**Crystals with the Heusler structure: elastic constant C44, lattice parameter a and minimum optical phonon frequency**

The elastic constant C44, lattice parameter a and minimum optical phonon frequency of 18 crystals with the Heusler structure were calculated with PET-OMat-S in UPET, and the results are collected in the following table.

| crystal | C44 (GPa) | a (Å) | min. optical phonon at Γ (cm⁻¹) |
|---|---|---|---|
| Ni2AgGe | 2 | 5.97 | 143.7 |
| Ac2ZnPb | 17 | 8.12 | 67.8 |
| CoAg2Sb | 22 | 6.64 | 45.7 |
| Sr2LuIn | 25 | 8.30 | 53.8 |
| InNi2Sn | 29 | 6.32 | 91.0 |
| Zr2MnAl | 38 | 6.59 | 84.4 |
| MgInAg2 | 41 | 6.75 | 78.7 |
| Co2MoGe | 53 | 5.88 | 102.9 |
| VCo2Pb | 58 | 6.14 | 154.9 |
| Ti2AlRu | 58 | 6.27 | 114.8 |
| LiGa2Ru | 80 | 6.07 | 154.4 |
| Co2AgSn | 90 | 6.14 | 153.6 |
| ZrFe2Sn | 94 | 6.24 | 196.1 |
| LiAl2Rh | 96 | 6.03 | 200.3 |
| TiNi2Cu | 102 | 5.80 | 154.3 |
| FeCo2Si | 119 | 5.62 | 210.8 |
| Ni2CuW | 122 | 5.81 | 166.1 |
| CrCo2Si | 141 | 5.64 | 230.6 |

With 230.6 cm⁻¹, CrCo2Si has the highest minimum optical phonon frequency of all entries, whereas the minimum optical phonon frequency of CoAg2Sb, 45.7 cm⁻¹, is the lowest. Elastic constant C44 and minimum optical phonon frequency are positively correlated in this set: crystals whose elastic constant C44 is higher mostly have a higher minimum optical phonon frequency. This does not apply to every pair. MgInAg2 has a higher elastic constant C44 than Ni2AgGe (41 GPa and 2 GPa) and nevertheless a lower minimum optical phonon frequency (78.7 cm⁻¹ and 143.7 cm⁻¹). Among the entries, 3 crystals contain indium. Their mean minimum optical phonon frequency is 74.5 cm⁻¹, against 145.4 cm⁻¹ for the rest of the table.